The volume per atom and net spin moment per atom of 20 crystals of three elements follow. They were calculated with VASP 6.6.1, using PBE+U. Unlike the other columns, the mean atomic mass follows from the formula.

| crystal | structure | volume per atom (Å³) | mean atomic mass (u) | net moment per atom (μB) |
|---|---|---|---|---|
| GdGa3Ni2 | Cmcm | 16.3 | 81 | 1.22 |
| GdCo2Ge | Pnma | 16.2 | 87 | 1.44 |
| Gd4Ir9Si5 | R-3m | 17.0 | 139 | 1.57 |
| GdFe6Si6 | P6/mmm | 12.8 | 51 | 0.00 |
| Li4NiF7 | Pmn2_1 | 12.0 | 18 | 0.00 |
| Mn4SiO7 | P6_3 | 11.8 | 30 | 0.00 |
| Gd2SnS5 | Pbam | 21.6 | 74 | 0.00 |
| Gd3AlO6 | Cmc2_1 | 14.0 | 59 | 2.10 |
| Mn2W2O7 | C2/m | 13.9 | 54 | 0.00 |
| MnAgF4 | Pbcn | 14.6 | 40 | 0.67 |
| Eu3Si3Ge2 | P-62c | 25.2 | 86 | 2.65 |
| RbNi2F5 | Imma | 15.4 | 37 | 0.50 |
| BaGdGe | Pnma | 32.4 | 122 | 2.66 |
| Eu3Al2Co6 | Im-3m | 17.1 | 78 | 1.40 |
| Mn3CoF8 | P-4 | 12.0 | 31 | 0.00 |
| Ti2Mn3O8 | Cmce | 12.0 | 30 | 0.23 |
| Mn2SeO4 | Fddd | 13.3 | 36 | 0.00 |
| Mg7Mn5O12 | P3m1 | 10.4 | 27 | 0.21 |
| EuLuGa2 | Pbcm | 23.9 | 117 | 1.79 |
| EuMn2Zn10 | Cmcm | 16.5 | 70 | 1.09 |

In most cases a higher mean atomic mass goes with a larger net spin moment per atom. This is a tendency, not a law. Not every pair fits. For Gd2SnS5 the mean atomic mass is 74 u and the net spin moment per atom is 0.00 μB. For RbNi2F5 they are 37 u and 0.50 μB. The net spin moment per atom of Gd2SnS5 is smaller, although its mean atomic mass is higher. Compare GdCo2Ge and Eu3Si3Ge2. Mean atomic mass: 87 u and 86 u. Net spin moment per atom: 1.44 μB and 2.65 μB. Similar mean atomic mass, different net spin moment per atom.